# Crystals that contain niobium: volume per atom and elastic constant C13

The table lists the volume per atom and elastic constant C13 of 15 crystals that contain niobium, calculated with SevenNet-l3i5+D3(BJ) in SevenNet.

```
crystal	volume per atom (Å³)	C13 (GPa)
KNbS3 (R3m)	23.0	46.2
Sr3Nb2O8 (R-3m)	15.9	70.8
Sr2ScNbO6 (P4/mmm)	13.5	72.8
Sr5Ta2Nb2O15 (P-3m1)	13.5	77.6
LaLuNb2O8 (I-4)	13.0	80.2
Na2NbBiO6 (R3)	12.7	91.6
Li2TaNbO6 (P4mm)	12.7	86.3
LaScTaNbO8 (I-4)	12.6	86.0
LiTaNbAgO6 (R3)	12.3	38.2
NaNbO3 (R3c)	12.2	68.0
NbInGe2O8 (I-4m2)	11.7	136.3
NaLiNbSbO6 (R3)	11.3	98.9
NbInSiGeO8 (I-4m2)	11.3	144.5
LuNbSi2O8 (I-4m2)	10.9	149.3
Li2TaNbO6 (R-3)	10.8	103.5
```

In most pairs of crystals, the one with the higher elastic constant C13 has the smaller volume per atom. Sr5Ta2Nb2O15 goes against this: its elastic constant C13 is higher than that of LiTaNbAgO6 (77.6 GPa against 38.2 GPa), yet its volume per atom is larger (13.5 Å³ against 12.3 Å³).

LaLuNb2O8 and NaNbO3 likewise run against the trend, since the elastic constant C13 of LaLuNb2O8 is higher, 80.2 GPa compared with 68.0 GPa, while its volume per atom is larger, 13.0 Å³ compared with 12.2 Å³. KNbS3 has the largest volume per atom in the table, 23.0 Å³, and Li2TaNbO6 (R-3) the smallest, 10.8 Å³.

Whether every crystal here can be made is not shown by such calculations, and some exist only on paper.